Computed minimum direct gap, formation energy and density in crystals of space group Pmm2 that contain selenium

The table below lists the minimum direct gap, formation energy and density of 11 crystals of space group Pmm2 that contain selenium, which I calculated with PBE in VASP 6.6.1. These calculations do not tell me whether all of these crystals can be made, and some of them exist only on paper.

\begin{tabular}{lrrr}
\hline
crystal & minimum direct gap (eV) & formation energy (eV/atom) & density (g/cm³) \\
\hline
TaVSe5 & 0.25 & -0.4113 & 4.29 \\
ZrHf3Se8 & 0.28 & -1.0351 & 7.26 \\
Cd4TeSe2S & 0.33 & -0.5705 & 5.26 \\
Mg2Hg2Te3Se & 0.43 & -0.5493 & 5.60 \\
Zr3HfSe8 & 0.46 & -1.0684 & 6.20 \\
ZnCdTeSe & 0.47 & -0.5332 & 5.39 \\
Be2Cd2TeSe3 & 0.84 & -0.5450 & 5.17 \\
W3SeO12 & 0.90 & -1.6054 & 6.14 \\
CsLuTeSe & 1.55 & -1.2581 & 4.52 \\
RbLuTeSe & 1.65 & -1.2543 & 4.33 \\
KLuTeSe & 1.80 & -1.2644 & 4.10 \\
\hline
\end{tabular}

Of the crystals in the table, TaVSe5 has the highest formation energy (−0.4113 eV/atom) and W3SeO12 the lowest (−1.6054 eV/atom). On the whole, crystals with a higher formation energy have a smaller minimum direct gap, though the rule is not strict.

I would point to ZnCdTeSe and ZrHf3Se8 as a case that goes against this. Although ZnCdTeSe has the higher formation energy (−0.5332 eV/atom, compared with −1.0351 eV/atom), its minimum direct gap (0.47 eV) is larger than that of ZrHf3Se8 (0.28 eV). Here is another case that does not fit. Compared with Cd4TeSe2S, Be2Cd2TeSe3 has the higher formation energy, −0.5450 eV/atom against −0.5705 eV/atom, and still its minimum direct gap is larger: 0.84 eV as opposed to 0.33 eV.